The table lists the elastic constant C12, lattice parameter c and elastic constant C44 of 7 crystals with the wurtzite structure. All values were calculated with MACE-MPA-0 in MACE 0.3.16.

\begin{tabular}{lrrr}
\hline
crystal & C12 (GPa) & c (Å) & C44 (GPa) \\
\hline
HgSe & 35 & 7.248 & 11.20 \\
ZnSe & 46 & 6.650 & 22.20 \\
ZnS & 54 & 6.311 & 26.19 \\
BeSe & 58 & 6.046 & 39.12 \\
GaN & 103 & 5.250 & 83.62 \\
ZnO & 112 & 5.319 & 35.11 \\
BAs & 114 & 5.640 & 69.34 \\
\hline
\end{tabular}

Of all crystals listed, BAs has the highest elastic constant C12 (114 GPa). HgSe has the lowest elastic constant C12 (35 GPa). There is an inverse tendency between elastic constant C12 and lattice parameter c. Crystals with a higher elastic constant C12 mostly show a smaller lattice parameter c. The trend does not hold for BAs and GaN. BAs has a higher elastic constant C12 than GaN (114 GPa and 103 GPa). Its lattice parameter c of 5.640 Å is still larger than the 5.250 Å of GaN. The elastic constant C12 drops steadily along ZnO 112 GPa, ZnS 54 GPa, ZnSe 46 GPa. Only one element changes, moving down a single group.